We report the maximum shift of a host atom and outward shift of the neighbours of 12 point defects in crystals that contain zinc, calculated at the PET-OMat-S level with UPET 0.3.1.

| crystal | crystal structure | defect | max. shift of a host atom (Å) | mean outward shift of neighbours (Å) |
|---|---|---|---|---|
| Zn5CoO6 | Cm | Co-on-Zn antisite (site 1 of 5), cell of 36 atoms | 0.006 | -0.003 |
| Zn5Be2Se3S4 | R3m | Zn vacancy (site 4 of 5), cell of 55 atoms | 0.175 | -0.152 |
| ZnBe3O4 | Amm2 | Be-on-Zn antisite, cell of 32 atoms | 0.246 | -0.231 |
| ZnGeO3 | R3c | Zn-on-Ge antisite, cell of 40 atoms | 0.226 | 0.123 |
| Zn2Cd3TeSe4 | Imm2 | Te-on-Cd antisite (next to 2 Se and 2 Te), cell of 30 atoms | 0.334 | 0.043 |
| TiZn3AgP4 | P-43m | Ti-on-P antisite, cell of 36 atoms | 2.293 | 0.400 |
| Zn11Ir2 | I-43m | Zn-on-Ir antisite, cell of 26 atoms | 0.123 | 0.023 |
| CdZnS2 | P3m1 | Zn-on-Cd antisite (site 3 of 3), cell of 36 atoms | 0.204 | -0.161 |
| MgZn3O4 | P3m1 | Zn vacancy (site 6 of 6), cell of 47 atoms | 0.371 | 0.333 |
| ZnCoSiO4 | Imma | Co-on-Si antisite, cell of 28 atoms | 0.138 | 0.095 |
| Mg3ZnF8 | Cmmm | Zn-on-Mg antisite (site 1 of 2), cell of 24 atoms | 0.047 | 0.037 |
| Zn4CdTe4Se | R3m | Te vacancy (site 2 of 4), cell of 29 atoms | 0.701 | -0.378 |

The data provide no clear evidence of a correlation between the outward shift of the neighbours and the maximum shift of a host atom. Of the crystals considered, the Ti-on-P antisite in TiZn3AgP4 has the largest maximum shift of a host atom, at 2.293 Å, whereas the Co-on-Zn antisite in Zn5CoO6 has the smallest, at 0.006 Å.